# Mean nearest-neighbour distance and density for crystals that contain magnesium

Using PET-OMat-S+D3(BJ) as implemented in UPET 0.3.1, the mean nearest-neighbour distance and density were calculated for 10 crystals that contain magnesium. The results are shown below. Unlike the other columns, the mean atomic mass comes straight from the formula and not from the calculations.

| crystal | mean nearest-neighbour distance (Å) | density (g/cm³) | mean atomic mass (u) |
|---|---|---|---|
| MgTi2P2O10 (P2_1/c) | 1.63 | 3.25 | 22.80 |
| MgZn3O4 (Pc) | 1.98 | 4.89 | 35.56 |
| Mg2GeSnN4 (Pc) | 1.97 | 4.76 | 37.00 |
| Mg2AsCl (R3m) | 2.53 | 2.61 | 39.75 |
| MgZn3SeS3 (R3m) | 2.37 | 3.92 | 49.45 |
| Mg2In2Te2S3 (P-3m1) | 2.56 | 4.53 | 69.96 |
| Mg2Cd2HgSe5 (C2) | 2.59 | 5.22 | 86.89 |
| MgCu2GeTe4 (I-42m) | 2.59 | 5.48 | 91.80 |
| Mg4Pb2I11Br (Pm) | 2.99 | 5.20 | 110.41 |
| MgCd6Hg5Te6S6 (P31m) | 2.63 | 6.17 | 110.82 |

The mean nearest-neighbour distance ranges from 1.63 Å for MgTi2P2O10 up to 2.99 Å for Mg4Pb2I11Br. Crystals with a larger mean nearest-neighbour distance mostly have a higher mean atomic mass as well. Not every pair follows this. Although MgZn3O4 has a larger mean nearest-neighbour distance than Mg2GeSnN4 (1.98 Å against 1.97 Å), its mean atomic mass is lower (35.56 u against 37.00 u).